Formation energy, minimum direct gap and effective electron mass in crystals that contain antimony

Below you find the formation energy, minimum direct gap and effective electron mass of 11 crystals that contain antimony. None of these values were measured. They were calculated with r2SCAN+D3(BJ) in VASP.

\begin{tabular}{lrrrr}
\hline
crystal & structure & formation energy (eV/atom) & minimum direct gap (eV) & electron mass (mₑ) \\
\hline
Bi2Sb4Te9 & Cm & -0.1771 & 0.4 & 0.1 \\
Bi5SbTe9 & Cm & -0.2498 & 0.6 & 0.1 \\
BiSb3Te2Se4 & Cm & -0.2353 & 0.7 & 0.1 \\
Bi2Sb2Te5S & Cm & -0.2258 & 0.4 & 0.1 \\
BiSbTeSe2 & P2/m & -0.2757 & 0.7 & 0.1 \\
BiSbSe3 & C2/m & -0.3063 & 0.7 & 0.2 \\
Bi5Sb3Se12 & Pm & -0.3715 & 1.2 & 0.4 \\
SbSI & Pnma & -0.5312 & 2.0 & 0.4 \\
Sb4Se3S3 & Pmn2\_1 & -0.3291 & 1.3 & 0.4 \\
BiSbI6 & P312 & -0.7172 & 2.2 & 0.4 \\
BiSbTe2S & R3m & -0.2286 & 0.4 & 0.5 \\
\hline
\end{tabular}

The formation energy is highest for Bi2Sb4Te9. Its value is −0.1771 eV/atom. The formation energy is lowest for BiSbI6. Its value is −0.7172 eV/atom. There is a tendency in the table. Crystals with a larger minimum direct gap generally show a lower formation energy. It holds for most crystals, but not necessarily for all. Here is one exception. The minimum direct gap of BiSb3Te2Se4 is 0.7 eV, and that of Bi5SbTe9 is 0.6 eV. So BiSb3Te2Se4 has the larger minimum direct gap. But the formation energy of BiSb3Te2Se4 is higher: −0.2353 eV/atom, compared with −0.2498 eV/atom for Bi5SbTe9. The table contains 6 crystals that contain tellurium. For these, the mean formation energy comes to −0.2321 eV/atom. For all others it comes to −0.4511 eV/atom.